### Data on formation energies for crystals that contain oxygen

Using SevenNet at the SevenNet-0 level, we calculated the formation energies of 13 crystals that contain oxygen. The table summarizes the results. The mean atomic mass is not a calculated result but follows from the chemical formula.

```
crystal         structure  formation energy (eV/atom)  mean atomic mass (u)
ZrSiO4             I4_1/a                       -3.05                  30.6
Ca3SiO               Imma                       -1.49                  32.9
CaGeSnO5             C2/c                       -2.13                  38.9
ScZnInO4              R3m                       -2.22                  41.3
MgZn2CdO4              Pm                       -1.64                  41.4
BaSrMgTeO6          F-43m                       -2.32                  47.3
Cu2O                Fd-3m                       -0.24                  47.7
RbTe2O6             Fd-3m                       -1.22                  48.5
Sr4Zr3HfO12          P4/m                       -3.30                  49.7
SnO2               P6_322                       -1.31                  50.2
Sr2TiBiO6           Fm-3m                       -2.41                  52.8
CuAgO        half-Heusler                        0.16                  62.5
Ba3TiTa2O9          P-3m1                       -3.03                  64.4
```

No consistent trend connects the formation energy with the mean atomic mass here. With similar formation energies of -3.05 eV/atom and -3.03 eV/atom, ZrSiO4 and Ba3TiTa2O9 still differ markedly in mean atomic mass: 30.6 u against 64.4 u.